**Results for crystals of three elements: shear modulus, longitudinal speed of sound and Poisson's ratio**

This table gives calculated values, not measured ones: the shear modulus, longitudinal speed of sound and Poisson's ratio of 13 crystals of three elements, obtained with PET-OMAD-S+D3(BJ) in UPET.

```
crystal,structure,shear modulus (GPa),longitudinal speed of sound (km/s),Poisson's ratio
Sc3AlN4,Pm-3m,176,10.19,0.1851
YSc4N5,Immm,161,9.23,0.1852
Si7PbC8,Pm,138,9.03,0.2198
LaOF,half-Heusler,161,8.42,0.2016
Ga3AlN4,P3m1,104,7.73,0.2722
ScInN2,P4/mmm,127,7.42,0.2371
TiSnO4,Cmmm,56,7.06,0.3794
Al5As2P3,R3m,39,6.66,0.2910
Ga5In2P7,R3m,38,5.37,0.2906
Sr4SeS3,Pm-3m,33,4.91,0.2502
Al3In2As5,Imm2,30,4.75,0.3036
ZnCd3Se4,P2_1,16,3.71,0.3731
BaSeS,Cc,8,3.12,0.3912
```

Ranking the crystals by shear modulus and by longitudinal speed of sound gives broadly similar orders, with a higher shear modulus usually meaning a higher longitudinal speed of sound. The tendency does not hold between LaOF and Si7PbC8: the shear modulus is 161 GPa for LaOF and 138 GPa for Si7PbC8, but the longitudinal speed of sound is 8.42 km/s for LaOF and 9.03 km/s for Si7PbC8, so LaOF has the lower longitudinal speed of sound. The 3 crystals that contain selenium have a mean longitudinal speed of sound of 3.91 km/s, the others a mean of 7.59 km/s. BaSeS marks the lower end of the longitudinal speed of sound values with 3.12 km/s, and Sc3AlN4 the upper end with 10.19 km/s.